### Computed Debye temperature, minimum optical phonon frequency and elastic constant C44 for crystals that contain potassium

The values in this table come from MACE-MPA-0 calculations in MACE and cover the Debye temperature, minimum optical phonon frequency and elastic constant C44 of 7 crystals that contain potassium.

<table>
<tr><th>crystal</th><th>structure</th><th>elastic Debye temperature (K)</th><th>min. optical phonon at Γ (cm⁻¹)</th><th>C44 (GPa)</th></tr>
<tr><td>Cs2K3CuTeO2</td><td>P-4m2</td><td>166.78</td><td>33.83</td><td>6</td></tr>
<tr><td>KLaZrO4</td><td>P4/nmm</td><td>386.19</td><td>36.38</td><td>35</td></tr>
<tr><td>K4ZnAsP</td><td>R3m</td><td>189.91</td><td>44.60</td><td>5</td></tr>
<tr><td>KLaGeO4</td><td>P4/nmm</td><td>439.01</td><td>56.73</td><td>46</td></tr>
<tr><td>KMg2InS4</td><td>I-42m</td><td>234.83</td><td>83.25</td><td>17</td></tr>
<tr><td>KBaHfNbO6</td><td>F-43m</td><td>535.51</td><td>114.15</td><td>88</td></tr>
<tr><td>K2TaRuO6</td><td>Fm-3m</td><td>538.10</td><td>140.42</td><td>69</td></tr>
</table>

The table shows a tendency for the elastic constant C44 to increase along with the Debye temperature. K4ZnAsP departs from this tendency: its Debye temperature is higher than that of Cs2K3CuTeO2 (189.91 K against 166.78 K), yet its elastic constant C44 is lower (5 GPa against 6 GPa). Of all entries, K2TaRuO6 reaches the highest Debye temperature (538.10 K), while Cs2K3CuTeO2 shows the lowest (166.78 K).